Below are the net spin moment per atom and degree of spin polarisation near the Fermi level of 11 crystals that contain iron. They come from vdW-DF-cx calculations in SIESTA 5.4.2.

| crystal | net moment per atom (μB) | degree of spin polarisation (%) |
|---|---|---|
| FePb2TeSe2 (P3m1) | 0.666 | 93.5 |
| FeRh (CsCl type) | 2.104 | 80.8 |
| FeNi3 (Cu3Au type) | 1.178 | 57.7 |
| MnFeCoPd (Pmmm) | 2.149 | 55.6 |
| FePd3 (Cu3Au type) | 1.066 | 49.9 |
| FeNi (R-3m) | 1.563 | 46.9 |
| Fe2NiPt (Pmmm) | 1.619 | 45.7 |
| V2MnFe (P4/mmm) | 0.118 | 42.0 |
| Fe3Pt (Cu3Au type) | 2.025 | 39.5 |
| FeIr3 (Cu3Au type) | 0.692 | 28.5 |
| FeCoPdRh (Pmmm) | 1.373 | 24.6 |

The degree of spin polarisation near the Fermi level is highest for FePb2TeSe2, at 93.5 %, and lowest for FeCoPdRh, at 24.6 %. No clear trend connects the net spin moment per atom with the degree of spin polarisation near the Fermi level in this set.